# Minimum direct gap and effective hole mass in crystals that contain zinc

We calculated the minimum direct gap and effective hole mass of 9 crystals that contain zinc. The method was LDA. The program was SIESTA 5.4.2. The results are collected in the table below. All structures had been relaxed in advance. That relaxation used PBEsol, a different method. The column with the mean atomic mass needs no calculation. You can get it from the formula alone.

| crystal | structure | minimum direct gap (eV) | mean atomic mass (u) | hole mass (mₑ) |
|---|---|---|---|---|
| ZnSnBi2O6 | R3 | 3.197 | 69.80 | 2.1 |
| ZnSiO3 | Ibam | 3.625 | 28.29 | 1.6 |
| Mg2ZnO3 | P-3m1 | 3.250 | 27.00 | 1.1 |
| Zn2SiGeN4 | Pc | 2.995 | 35.94 | 1.0 |
| Zn2Pb3Se2S3 | R3m | 0.998 | 100.65 | 0.6 |
| Zn3Pb3SeS5 | P3m1 | 1.165 | 88.08 | 0.6 |
| Zn4CdS5 | R3m | 1.628 | 53.42 | 0.5 |
| MgZn3Te2Se2 | P3m1 | 0.758 | 79.20 | 0.3 |
| Zn2CdHgTe4 | P3m1 | 0.325 | 119.27 | 0.1 |

The effective hole mass is largest for ZnSnBi2O6. Its value is 2.1 mₑ. The effective hole mass is smallest for Zn2CdHgTe4. Its value is 0.1 mₑ. Now compare the minimum direct gap with the effective hole mass. Crystals with a larger minimum direct gap mostly have a larger effective hole mass as well. This is a tendency, not a strict rule. Take Zn4CdS5 and Zn2Pb3Se2S3 as a counterexample. Their minimum direct gap values are 1.628 eV and 0.998 eV. Their effective hole mass values are 0.5 mₑ and 0.6 mₑ. So Zn4CdS5 has the larger minimum direct gap, but its effective hole mass is smaller.